# Computed density, formation energy and effective hole mass for crystals that contain titanium

The table collects AM05 results from SIESTA for the density, formation energy and effective hole mass of 7 crystals that contain titanium.

| crystal | structure | density (g/cm³) | formation energy (eV/atom) | hole mass (mₑ) |
|---|---|---|---|---|
| PbTiO3 | cubic perovskite | 8.256 | −2.3654 | 0.424 |
| TiNiGe | half-Heusler | 6.835 | −0.6891 | 0.879 |
| Ti2GeSnO8 | Pmmm | 5.320 | −2.3741 | 1.669 |
| TiGeO4 | P-42_1m | 5.071 | −2.3757 | 1.617 |
| TiTlPSe5 | C2/m | 4.885 | −0.5894 | 1.000 |
| Ti2SN2 | Cmc2_1 | 2.919 | −1.3871 | 1.399 |
| Ti4GeSnO12 | C222 | 2.687 | −2.5016 | 2.646 |

In most cases, the crystal with the larger effective hole mass has the lower density. The tendency does not hold for Ti2GeSnO8 and TiTlPSe5. With an effective hole mass of 1.669 mₑ, Ti2GeSnO8 exceeds TiTlPSe5 (1.000 mₑ) in this respect, but its density of 5.320 g/cm³ is higher than that of TiTlPSe5, which is 4.885 g/cm³.